## Table of volume per atom and density for crystals that contain silver

The following table contains calculated values: the volume per atom and density of 9 crystals that contain silver, obtained with PET-OMat-S+D3(BJ) in UPET. The mean atomic mass is included for reference. It is derived from the formula, not from the calculations.

```
crystal      structure  mean atomic mass (u)  volume per atom (Å³)  density (g/cm³)
LiTa2AgO6         Cmmm                 57.27                11.883              8.0
Ag2O             Pn-3m                 77.25                17.893              7.2
Ag2BiAsS4         C2/m                 78.49                19.912              6.5
AgCl         rock salt                 71.66                20.843              5.7
LuAgSe2     P2_12_12_1                110.20                22.938              8.0
ScAgCl4           P2/m                 49.10                24.621              3.3
In2AgAsTe2       I-4m2                111.27                31.735              5.8
Rb2ScAgBr6       Fm-3m                 80.32                32.186              4.1
Cs2InAgBr6       Fm-3m                 96.79                33.643              4.8
```

With density values of 5.7 g/cm³ and 5.8 g/cm³, AgCl and In2AgAsTe2 are close in this respect. Their volumes per atom, 20.843 Å³ and 31.735 Å³, are not. A tendency can be seen in the table: a higher density mostly comes with a smaller volume per atom. An exception is LuAgSe2. Its density of 8.0 g/cm³ exceeds the 6.5 g/cm³ of Ag2BiAsS4, but its volume per atom, 22.938 Å³, is larger than that of Ag2BiAsS4, 19.912 Å³. That LuAgSe2 is denser than Ag2BiAsS4, even with a larger volume per atom, follows from its heavier atoms: the mean atomic mass is 110.20 u for LuAgSe2 and 78.49 u for Ag2BiAsS4.

Calculations of this kind do not show whether all of these crystals can be made, and some of them exist only on paper.